# Table of minimum optical phonon frequency and volume per atom for crystals that contain silver

For 6 crystals that contain silver, I computed the minimum optical phonon frequency and volume per atom with VASP at the SCAN level, and the results are collected in the following table. Unlike the other columns, the mean atomic mass was not calculated but derived from the formula of each crystal.

```
crystal,structure,min. optical phonon at Γ (cm⁻¹),mean atomic mass (u),volume per atom (Å³)
Ag2PbAsI,P3m1,-47,124.95,27.64
Ag2PtF6,P-3m1,-103,58.31,12.60
AgCl,wurtzite,83,71.66,26.36
Ag2O,Pn-3m,85,77.25,17.69
KAgI2,P-3m1,-37,100.19,35.09
AgAu2N,P4/mmm,-30,128.95,19.27
```

I find no clear connection between the mean atomic mass and the minimum optical phonon frequency of these crystals. At 85 cm⁻¹, the minimum optical phonon frequency of Ag2O is the highest in the set. The lowest minimum optical phonon frequency belongs to Ag2PtF6, with -103 cm⁻¹. Where the table gives a phonon frequency with a minus sign, the frequency is in fact imaginary. Such a mode means that the crystal is not stable in the form I computed.